**The maximum atomic spin moment and gap between filled and empty levels of point defects in crystals that contain chromium**

The following table summarises calculated maximum atomic spin moment and gap between filled and empty levels for 11 point defects in crystals that contain chromium, obtained with r2SCAN+rVV10 in the unnamed plane-wave code.

\begin{tabular}{lrrrr}
\hline
crystal & crystal structure & defect & max. spin moment of an atom (μB) & gap between filled and empty levels (eV) \\
\hline
CrFeO3 & R-3 & Fe-on-Cr antisite, cell of 40 atoms & 3.773 & 0.87 \\
CrF2 & P2\_1/c & Sb-doped, −1.2\% biaxial strain in the (100) plane, cell of 36 atoms & 3.095 & 0.82 \\
CrCuS2 & R3m & S interstitial, cell of 29 atoms & 2.739 & 0.59 \\
CrIn2TeO8 & Cmmm & N-doped, cell of 24 atoms & 1.822 & 0.57 \\
CrO3 & Ama2 & F-doped, cell of 32 atoms & 0.360 & 0.21 \\
CrSBr & Pmmn & Cr vacancy, cell of 35 atoms & 2.773 & 0.16 \\
MgMnCr4Se8 & F-43m & Ti-doped, cell of 28 atoms & 4.361 & 0.11 \\
MgCrF6 & R-3 & In-doped, cell of 32 atoms & 1.497 & 0.00 \\
CrMoS4 & P-6m2 & Cr-on-S antisite (next to 3 Cr), cell of 24 atoms & 4.147 & 0.00 \\
CrCl3 & R-3 & Mn-doped, cell of 32 atoms & 3.720 & 0.00 \\
CrPS4 & C2/m & Cr vacancy, cell of 35 atoms & 2.702 & 0.00 \\
\hline
\end{tabular}

The gap between filled and empty levels and the maximum atomic spin moment do not appear to be related in any consistent way for these crystals. For the 3 crystals that contain oxygen, the gap between filled and empty levels averages 0.55 eV. The remaining entries average 0.21 eV.